**Degree of spin polarisation near the Fermi level and volume per atom for a set of crystals that contain erbium**

For 10 crystals that contain erbium, the degree of spin polarisation near the Fermi level and volume per atom were calculated with PBEsol, using VASP 6.6.1. The values are given in the table below.

```
crystal,degree of spin polarisation (%),volume per atom (Å³)
Cs3ErBr6 (Fm-3m),100.00,44.7
ErSc (WC type),72.12,26.3
ErScGaAu (F-43m),67.14,20.4
Er2H2C (I-4m2),95.93,20.3
ErAl3 (Cu3Au type),86.36,18.4
ErSi2 (P6/mmm),84.33,17.8
ErPt2Si2 (I4/mmm),57.48,16.8
ErMn2AlAs (I4mm),86.10,16.3
ErNbO2 (R-3m),75.41,11.8
ErVO3 (cubic perovskite),78.98,10.7
```

In this set, the degree of spin polarisation near the Fermi level is highest for Cs3ErBr6 and lowest for ErPt2Si2, with values of 100.00 % and 57.48 %. No consistent connection is found between the degree of spin polarisation near the Fermi level and the volume per atom of the crystals listed.